**Point defects in crystals that contain indium: maximum gap near the Fermi level and outward shift of the neighbours**

Here are 17 point defects in crystals that contain indium with their maximum gap near the Fermi level and outward shift of the neighbours. These values come from PBEsol calculations run in Quantum ESPRESSO.

\begin{tabular}{lrrrr}
\hline
crystal & crystal structure & defect & max. gap near the Fermi level (eV) & mean outward shift of neighbours (Å) \\
\hline
TiInF4 & P-43m & Ti vacancy, cell of 23 atoms & 0.98 & 2.22 \\
Al5In2AsP6 & R3m & In-on-Al antisite (site 1 of 5), cell of 42 atoms & 1.15 & 0.14 \\
InAlSb2 & P3m1 & In-on-Al antisite, cell of 36 atoms & 0.39 & 0.12 \\
Sc5InN6 & P-3m1 & In-on-Sc antisite (site 1 of 3), cell of 36 atoms & 0.42 & 0.06 \\
ScInCu2O4 & P-3m1 & In-on-Sc antisite, cell of 32 atoms & 0.77 & 0.05 \\
AlGaInN3 & P3m1 & Ga-on-Al antisite (site 2 of 2), cell of 36 atoms & 0.75 & 0.05 \\
ScAl2InO6 & R3 & In-on-Sc antisite, cell of 40 atoms & 3.28 & 0.05 \\
ScGaIn2O6 & R3 & In-on-Sc antisite, cell of 40 atoms & 2.18 & 0.05 \\
Al3InAs3P & Amm2 & As-on-In antisite, cell of 32 atoms & 0.28 & -0.01 \\
AlGaIn6N8 & P3m1 & N vacancy (site 3 of 4), cell of 31 atoms & 1.01 & -0.04 \\
ScInN2 & Pmm2 & Sc-on-In antisite (site 1 of 3), cell of 24 atoms & 1.26 & -0.06 \\
ScAlInN3 & P3m1 & Sc-on-In antisite (site 1 of 2), cell of 36 atoms & 1.41 & -0.06 \\
Ga3InP4 & P-43m & P-on-In antisite, cell of 32 atoms & 0.58 & -0.09 \\
Al3InN4 & Pm-3m & Al-on-In antisite, cell of 32 atoms & 2.02 & -0.11 \\
GaInP2 & P3m1 & P vacancy (next to 3 Ga and 1 In), cell of 35 atoms & 0.25 & -0.16 \\
ScAlIn2O6 & R3 & Al-on-In antisite (site 2 of 2), cell of 40 atoms & 2.87 & -0.17 \\
InTe & – & Te vacancy, sheet, cell of 35 atoms & 0.67 & -0.40 \\
\hline
\end{tabular}

In this table I can't see any clear relation between maximum gap near the Fermi level and outward shift of the neighbours. If you sort by outward shift of the neighbours, the Ti vacancy in TiInF4 comes out on top with 2.22 Å and the Te vacancy in InTe at the bottom with -0.40 Å.